We look at 8 crystals that contain chromium in this table. The band gap on the k-point mesh and net spin moment per atom were calculated with r2SCAN, using VASP. We did not relax the structures with the same method. That step was done with PBE+U. Gaps under 0.1 eV are given as zero. These results say nothing about whether each crystal can be made. Some of them exist only on paper.

| crystal | structure | gap on the k-point mesh (eV) | net moment per atom (μB) |
|---|---|---|---|
| NaCrMo2O8 | C2/c | 1.8 | 0.000 |
| BaLaCrO4 | Cmcm | 2.2 | 0.000 |
| MnZnCr4O8 | I-4m2 | 2.2 | 0.000 |
| Cr3AlB6O15 | R3 | 3.0 | 0.120 |
| CrAg4O4 | Cmcm | 0.0 | 0.183 |
| RbCrPtF7 | Cmcm | 0.8 | 0.400 |
| KCrGeO4 | P2_13 | 1.2 | 0.429 |
| Ca3YCr4O12 | Pm | 0.0 | 0.450 |

In most cases a larger band gap on the k-point mesh goes with a smaller net spin moment per atom. Compare Cr3AlB6O15 with NaCrMo2O8. The band gap on the k-point mesh is 3.0 eV for Cr3AlB6O15 and 1.8 eV for NaCrMo2O8. By the tendency, you would expect the opposite of what we find: the net spin moment per atom of Cr3AlB6O15 is larger, 0.120 μB against 0.000 μB.